This section collects the ionisation energy, electron affinity and minimum direct gap of 11 films that contain tellurium. Every value was obtained from WC calculations carried out in SIESTA. The crystal structures were not relaxed with the method used for the properties but, in a preceding step, with PBE.

```
crystal	crystal structure	film	ionisation energy (eV)	electron affinity (eV)	minimum direct gap (eV)
AgSnTeSe(11-20)	R3m	8.4 Å	5.085	4.85	0.309
HfReTe2S2(110)	Imm2	10.5 Å	4.590	4.38	0.208
Ge2SnTe2S(010)	Cm	6.3 Å	4.797	4.18	0.871
MgCd4TeS4(100)	I-4m2	8.6 Å	5.208	3.94	1.264
HgTe(10-10)	P3_221	13.7 Å	4.616	3.75	0.866
MgCd2Te2Se(11-20)	P3m1	6.8 Å	5.524	3.63	1.892
Cd3Hg2Te4Se(100)	I-4m2	4.6 Å	5.282	3.56	1.720
MgZnCdTe3(11-20)	P3m1	6.8 Å	5.469	3.50	1.968
ZnCdTe2(11-20)	P3m1	6.8 Å	5.544	3.47	2.074
Zn5Te3Se2(11-20)	R3m	6.4 Å	5.412	3.40	2.007
K2SiPbTe4(010)	C2/m	6.3 Å	3.229	3.07	0.158
```

In these crystals, a larger minimum direct gap generally goes along with a higher ionisation energy. Comparing Zn5Te3Se2(11-20) with MgCd2Te2Se(11-20) shows a departure from the tendency: Zn5Te3Se2(11-20) has the larger minimum direct gap (2.007 eV versus 1.892 eV) but the lower ionisation energy (5.412 eV versus 5.524 eV). Among all entries, the largest minimum direct gap is found for ZnCdTe2(11-20) and the smallest minimum direct gap for K2SiPbTe4(010), with values of 2.074 eV and 0.158 eV respectively. The 3 crystals that contain zinc have a mean minimum direct gap of 2.016 eV, while the mean for the remaining crystals is 0.911 eV.